### Calculated density and Fermi velocity of crystals of two elements

The table collects the calculated density and Fermi velocity of 10 crystals of two elements, obtained with PBE as implemented in GPAW.

| crystal | density (g/cm³) | mean Fermi velocity (×10⁵ m/s) |
|---|---|---|
| NbAs (wurtzite) | 6.66 | 1.970 |
| FeGe2 (P4/mmm) | 7.52 | 2.489 |
| Al2Mo (I4/mmm) | 5.36 | 3.030 |
| Ti3Mo (Fm-3m) | 6.00 | 3.141 |
| V2H (C222) | 5.75 | 3.300 |
| MoB (WC type) | 7.77 | 4.008 |
| GaSe (NiAs type) | 5.76 | 8.001 |
| CdAs (rock salt) | 6.90 | 8.657 |
| SnBi (I-4m2) | 8.65 | 10.555 |
| AsS (rock salt) | 4.62 | 11.754 |

For the crystals considered here, Fermi velocity and density vary largely independently of each other.